**Crystals of space group Fm-3m compared by transverse speed of sound, Poisson's ratio and formation energy**

The table lists the transverse speed of sound, Poisson's ratio and formation energy of 8 crystals of space group Fm-3m, calculated with MACE-MPA-0+D3(BJ) in MACE.

| crystal | transverse speed of sound (km/s) | Poisson's ratio | formation energy (eV/atom) |
|---|---|---|---|
| TiCd2SiO6 | 3.917 | 0.2927 | −2.2353 |
| Ba2ZrPbO6 | 3.136 | 0.2797 | −2.7124 |
| Ba2YbSbO6 | 2.748 | 0.2670 | −2.6585 |
| BaSrZr2O6 | 4.001 | 0.2619 | −3.4477 |
| Ba2GdSbO6 | 3.261 | 0.2561 | −2.9125 |
| BaSrHf2O6 | 3.605 | 0.2467 | −3.6147 |
| BaSrTi2O6 | 4.526 | 0.2405 | −3.3454 |
| Ca6SiGeO2 | 3.982 | 0.2013 | −1.6798 |

Comparing the formation energy with the transverse speed of sound for these crystals gives no clear relation. In the series BaSrTi2O6 −3.3454 eV/atom, BaSrZr2O6 −3.4477 eV/atom, BaSrHf2O6 −3.6147 eV/atom, one element is replaced by the next one down its group, and the formation energy decreases at every step. The 3 crystals that contain strontium have a mean formation energy of −3.4693 eV/atom. For the others, the mean is −2.4397 eV/atom.